# Mean nearest-neighbour distance, ionisation energy, minimum direct gap and surface energy of films that contain nitrogen

The table lists mean nearest-neighbour distance, ionisation energy, minimum direct gap and surface energy for 10 films that contain nitrogen. All values were calculated at the HSE06 level with VASP.

\begin{tabular}{lrrrrrr}
\hline
crystal & crystal structure & film & mean nearest-neighbour distance (Å) & ionisation energy (eV) & minimum direct gap (eV) & surface energy (J/m²) \\
\hline
GaBN2(11-20) & P3m1 & 5.7 Å & 1.550 & 5.86 & 3.164 & 0.1 \\
AlBN2(11-20) & R3m & 4.3 Å & 1.566 & 5.55 & 2.340 & 1.7 \\
SiN2(110) & Pa-3 & 7.9 Å & 1.582 & 6.21 & 1.966 & 4.8 \\
ScBN2(11-20) & P3m1 & 4.6 Å & 1.624 & 3.73 & 2.223 & -0.4 \\
SiGeN2O(010) & Cc & 5.6 Å & 1.662 & 7.18 & 3.584 & 2.0 \\
AlBPN(11-20) & P3m1 & 4.7 Å & 1.678 & 5.91 & 2.434 & 1.5 \\
Mg3BN3(110) & P4/mmm & 10.9 Å & 1.742 & 4.26 & 1.868 & 0.8 \\
InAlN2(010) & Pna2\_1 & 6.6 Å & 1.890 & 6.17 & 2.436 & 1.9 \\
ScGaN2(10-10) & R-3m & 4.5 Å & 1.922 & 3.32 & 0.799 & 2.4 \\
TaNO(100) & P2\_1/c & 9.8 Å & 1.976 & 7.62 & 2.735 & 1.4 \\
\hline
\end{tabular}

The minimum direct gap ranges from 0.799 eV for ScGaN2(10-10) to 3.584 eV for SiGeN2O(010). A larger minimum direct gap mostly goes with a higher ionisation energy here. An example against the trend: GaBN2(11-20) has a minimum direct gap of 3.164 eV, SiN2(110) one of 1.966 eV. The ionisation energy of GaBN2(11-20) is 5.86 eV, which is lower than 6.21 eV for SiN2(110).